### Calculated density of states near the Fermi level, mean nearest-neighbour distance and surface energy for films that contain niobium

The table holds the density of states near the Fermi level, mean nearest-neighbour distance and surface energy of 10 films that contain niobium. All values are my own calculations with r2SCAN, run in VASP.

| crystal | crystal structure | film | DOS within 0.2 eV of the Fermi level (states/eV per atom) | mean nearest-neighbour distance (Å) | surface energy (J/m²) |
|---|---|---|---|---|---|
| NbW2(10-10) | CdI2 type | 7.8 Å | 0.84 | 2.60 | 3.551 |
| TiNbC2(11-20) | R-3m | 7.7 Å | 0.32 | 2.12 | 3.528 |
| NbMo(110) | CsCl type | 6.8 Å | 1.07 | 2.75 | 2.831 |
| Nb2PC(11-20) | P6_3/mmc | 4.9 Å | 0.48 | 2.24 | 2.437 |
| NbP(11-20) | WC type | 4.9 Å | 0.98 | 2.50 | 2.363 |
| TaNbC2(11-20) | P-6m2 | 3.7 Å | 0.26 | 2.05 | 2.283 |
| TiNbAl6(010) | C2/m | 7.6 Å | 0.56 | 2.68 | 2.079 |
| Nb3CN2(001) | Immm | 14.1 Å | 0.42 | 2.14 | 2.003 |
| NbO2(100) | C2/m | 6.1 Å | 0.52 | 1.91 | 1.478 |
| TiNbO4(100) | Cmmm | 9.9 Å | 0.37 | 1.92 | 1.021 |

Where the density of states near the Fermi level is higher, the mean nearest-neighbour distance tends to be larger too, with some exceptions. An exception I find is NbO2(100), whose density of states near the Fermi level (0.52 states/eV per atom) is higher than that of TiNbC2(11-20) (0.32 states/eV per atom) while its mean nearest-neighbour distance (1.91 Å) is smaller than that of TiNbC2(11-20) (2.12 Å).